The lattice parameter c, lattice parameter b and band gap were calculated for 8 crystals of space group Pmmm that contain nitrogen. The method is PBE. The program is Quantum ESPRESSO.

| crystal | c (Å) | b (Å) | band gap (eV) |
|---|---|---|---|
| ZrHfTi2N4 | 6.279 | 4.4287 | 0.0 |
| ZrHfNb2N4 | 6.364 | 4.4942 | 0.0 |
| Hf3Ti5N8 | 8.771 | 4.3852 | 0.0 |
| Hf2Pb2N3F3 | 8.695 | 4.2402 | 0.0 |
| Sc3AlN4 | 6.220 | 4.4592 | 0.4 |
| Sc3InN4 | 6.436 | 4.5713 | 0.8 |
| Sc2AlInN4 | 6.337 | 4.5116 | 0.9 |
| Sc4GaInN6 | 9.504 | 4.5415 | 1.0 |

Crystals with a larger lattice parameter b mostly have a larger band gap. One exception is ZrHfNb2N4. It has a larger lattice parameter b than Sc3AlN4 (4.4942 Å against 4.4592 Å), but a smaller band gap (0.0 eV against 0.4 eV). Among the crystals, 3 contain indium. On average, their band gap is 0.9 eV. The remaining crystals average 0.1 eV.

PBE usually gives band gaps smaller than those measured.